This table gives the Young's modulus and longitudinal speed of sound for 12 crystals that contain cadmium. The values come from calculations with r2SCAN, done in the unnamed plane-wave code.

| crystal | Young's modulus (GPa) | longitudinal speed of sound (km/s) |
|---|---|---|
| ZnCd2Co6Si3 (Cmmm) | 241 | 6.03 |
| Mg2CdO3 (P2_1/m) | 224 | 7.10 |
| Zn3CdO4 (Pm-3m) | 177 | 6.07 |
| ZnCdO2 (R-3m) | 147 | 5.59 |
| ZnCdSn2O4 (P4/mmm) | 96 | 4.92 |
| V2Cd2O7 (C2/m) | 82 | 5.36 |
| ZnCdO2 (Cmmm) | 57 | 4.88 |
| Mg2Cd3S5 (I-4m2) | 50 | 4.76 |
| CdO (P6_3mc) | 45 | 4.44 |
| CdO (wurtzite) | 44 | 4.28 |
| HgCdSe2 (Cm) | 39 | 3.22 |
| MgCdTe2 (P-3m1) | 34 | 3.39 |

The Young's modulus is highest for ZnCd2Co6Si3, with 241 GPa. It is lowest for MgCdTe2, with 34 GPa. The table shows a link between the two properties. A higher longitudinal speed of sound mostly comes with a higher Young's modulus. The tendency fails for Mg2CdO3 and ZnCd2Co6Si3. Of the two, Mg2CdO3 has the higher longitudinal speed of sound, with 7.10 km/s against 6.03 km/s. But the Young's modulus of Mg2CdO3 is lower: 224 GPa against 241 GPa. The Young's modulus averages 144 GPa over the 5 crystals that contain zinc. Over the rest it averages 74 GPa.